### Calculated Poisson's ratio, volume per atom, Young's modulus and Debye temperature of crystals that contain nickel

We calculated the Poisson's ratio, volume per atom, Young's modulus and Debye temperature of 11 crystals that contain nickel using r2SCAN as implemented in the unnamed plane-wave code. The table below collects the values.

```
crystal          structure  Poisson's ratio  volume per atom (Å³)  Young's modulus (GPa)  elastic Debye temperature (K)
ZrNiGe        half-Heusler            0.254                16.741                 220.95                          447.4
Al2NiS4               C2/m            0.288                16.621                 110.60                          459.8
Ta8Ni3Pt              P422            0.309                15.987                 270.65                          338.7
ThAl8Ni4            I4/mmm            0.228                14.594                 223.71                          526.8
ZrNiP2              P4/nmm            0.279                14.471                 214.43                          505.5
NiPt3Si4                Pm            0.307                14.301                 218.13                          378.1
HfNi2          cubic Laves            0.291                13.478                 243.43                          388.8
KNiF3     cubic perovskite            0.281                12.881                 117.49                          479.8
TaAlCoNi              P4mm            0.293                12.689                 259.89                          437.5
NiGe             CsCl type            0.465                12.649                  31.70                          163.4
Ni2BC                 Amm2            0.403                 7.979                 149.68                          456.3
```

The Poisson's ratio ranged from 0.228 for ThAl8Ni4 to 0.465 for NiGe. Broadly, the crystals with the higher Poisson's ratios were those with the lower Debye temperatures. Not every pair followed this tendency. Ni2BC had the higher Poisson's ratio (0.403 against 0.291 for HfNi2), yet its Debye temperature was higher: 456.3 K against 388.8 K.